Mean nearest-neighbour distance and formation energy of crystals of the CsCl type

Listed here are the mean nearest-neighbour distance and formation energy of 18 crystals of the CsCl type. All values were obtained from LAK calculations run in VASP.

```
crystal  mean nearest-neighbour distance (Å)  formation energy (eV/atom)
SiSn                                  3.0187                       0.930
LiMg                                  2.9630                      −0.054
HfRu                                  2.8278                      −0.947
ScIr                                  2.8108                      −1.209
AuW                                   2.8050                       1.059
TiPd                                  2.7800                      −0.332
IrW                                   2.7296                       0.450
TaCu                                  2.7226                       0.205
TiRh                                  2.7162                      −0.738
TiRu                                  2.6937                      −0.891
VW                                    2.6817                      −0.054
LiZn                                  2.6664                      −0.141
TiNi                                  2.6241                      −0.261
VRu                                   2.6170                      −0.330
AlIr                                  2.5998                      −1.088
AlCu                                  2.5849                      −0.144
LiCu                                  2.5625                       0.057
FeSi                                  2.3768                       0.049
```

In terms of mean nearest-neighbour distance, SiSn comes out on top with 3.0187 Å, and FeSi at the bottom with 2.3768 Å. No consistent tendency linking formation energy to mean nearest-neighbour distance can be made out from these data.